### Calculated values of shortest interatomic distance, density and volume per atom for elemental crystals

For 21 elemental crystals, I calculated the shortest interatomic distance, density and volume per atom with PBEsol as implemented in the unnamed plane-wave code. The results are collected in the following table.

| crystal | structure | shortest distance (Å) | density (g/cm³) | volume per atom (Å³) |
|---|---|---|---|---|
| Pd | diamond | 2.46 | 7.69 | 23.0 |
| Ce | fcc | 3.24 | 9.63 | 24.2 |
| Na | diamond | 3.24 | 0.73 | 52.3 |
| W | diamond | 2.49 | 12.81 | 23.8 |
| Ni | hcp | 2.45 | 9.34 | 10.4 |
| Sb | diamond | 2.97 | 4.99 | 40.5 |
| Re | hcp | 2.73 | 21.25 | 14.6 |
| Sb | fcc | 3.33 | 7.72 | 26.2 |
| B | Cmce | 1.76 | 2.85 | 6.3 |
| W | Pm-3n | 2.52 | 19.16 | 15.9 |
| Sb | I4_132 | 2.82 | 3.18 | 63.6 |
| Se | diamond | 2.69 | 4.35 | 30.1 |
| C | graphite | 1.42 | 2.32 | 8.6 |
| Zn | hcp | 2.61 | 7.75 | 14.0 |
| C | diamond | 1.54 | 3.55 | 5.6 |
| Rh | P6_3/mmc | 2.67 | 12.64 | 13.5 |
| Ga | diamond | 2.49 | 4.85 | 23.8 |
| C | Pm-3n | 1.91 | 2.87 | 7.0 |
| Mg | bcc | 3.08 | 1.79 | 22.5 |
| Ag | diamond | 2.62 | 6.51 | 27.5 |
| Sn | diamond | 2.83 | 5.64 | 35.0 |

The volume per atom and the shortest interatomic distance mostly rise together in this table: a larger volume per atom usually goes with a larger shortest interatomic distance. This does not hold for Sb (I4_132) and Sb (fcc). Although the volume per atom of Sb (I4_132) is larger (63.6 Å³ compared with 26.2 Å³), its shortest interatomic distance of 2.82 Å is smaller than the 3.33 Å of Sb (fcc). Likewise, Ag does not follow the trend when compared with Mg. With a volume per atom of 27.5 Å³, Ag exceeds the 22.5 Å³ of Mg, while its shortest interatomic distance (2.62 Å) is smaller than the 3.08 Å found for Mg. Of the crystals in the table, 3 contain carbon. Their mean shortest interatomic distance is 1.62 Å, while that of the others is 2.72 Å. The shortest interatomic distance ranges from 1.42 Å for C (graphite) to 3.33 Å for Sb (fcc).